### A comparison of distance to the site's neighbours and change in volume per atom across arsenic-doped crystals that contain sulfur

The table below lists the distance to the site's neighbours and change in volume per atom of 17 arsenic-doped crystals that contain sulfur, all calculated with PBEsol in Quantum ESPRESSO.

```
crystal   crystal structure                                                                defect  mean distance to neighbours (Å)  change in volume (%)
CdHgTeS                P3m1                                            As-doped, cell of 32 atoms                           2.5586                   0.4
HgS                  P6_3mc                                            As-doped, cell of 36 atoms                           2.5463                   0.5
ZnHgSeS                P3m1                                            As-doped, cell of 36 atoms                           2.4002                  −0.3
Cd3Se2S               P-3m1                                            As-doped, cell of 24 atoms                           2.7544                   0.9
Cd4TeS3               P-43m                                            As-doped, cell of 32 atoms                           2.5878                   0.5
In2CS                  P3m1                                            As-doped, cell of 36 atoms                           2.5966                   3.4
ZnS                  P6_3mc                                            As-doped, cell of 32 atoms                           2.3877                   1.0
ZnCd2S3                P3m1                                            As-doped, cell of 24 atoms                           2.5653                   0.8
CdHgSeS                P3m1                                            As-doped, cell of 36 atoms                           2.5627                  −0.2
Pb2SeS               P4/mmm  As-doped, +0.75% biaxial strain in the (001) plane, cell of 32 atoms                           2.9621                  −0.4
Zn6Se5S                  Cm                                            As-doped, cell of 24 atoms                           2.3903                  −0.4
Cd3SeS2                P3m1                                            As-doped, cell of 36 atoms                           2.5776                  −0.1
Cd2SeS                 P3m1                                            As-doped, cell of 36 atoms                           2.5758                  −0.1
Zn6SeS5                P3m1                                            As-doped, cell of 48 atoms                           2.3908                   0.5
NiSbS                 P2_13                                            As-doped, cell of 24 atoms                           2.4209                  −1.5
Li2Fe2CS               P4mm                                            As-doped, cell of 24 atoms                           2.3136                   6.1
Cu2S               I4_1/amd                                            As-doped, cell of 24 atoms                           2.3408                   1.9
```

The distance to the site's neighbours is largest for As-doped Pb2SeS, at 2.9621 Å, and smallest for As-doped Li2Fe2CS, at 2.3136 Å. No clear trend links the distance to the site's neighbours to the change in volume per atom in this set of results.